Listed below are 7 point defects in crystals that contain copper together with their density of states near the Fermi level and change in volume per atom. These values were obtained from calculations with r2SCAN+rVV10 performed in VASP.

| crystal | crystal structure | defect | DOS within 0.4 eV of the Fermi level (states/eV per atom) | change in volume (%) |
|---|---|---|---|---|
| Cu2As | P4/nmm | 25% P | 0.31 | -2.128 |
| CuO | zinc blende | 25% N | 0.74 | -1.523 |
| CuAuSn2 | R3 | Zn-doped, cell of 24 atoms | 0.33 | -0.652 |
| CuSn3O4 | P4mm | 8.33% Al | 0.11 | 0.537 |
| Al5CuW2 | P4/mmm | In-doped, cell of 32 atoms | 0.12 | 1.460 |
| Na2TiCuS4 | P-6m2 | 25% Cl | 0.32 | 2.183 |
| Zn4Ni3Cu | I4/mmm | 16.7% Ag, +1.6% biaxial strain in the (001) plane | 0.39 | 3.460 |

No clear relation between the change in volume per atom and the density of states near the Fermi level was evident in this table. The change in volume per atom was largest for Zn4Ni3Cu with 16.7% Ag, at 3.460 %, and smallest for Cu2As with 25% P, at -2.128 %.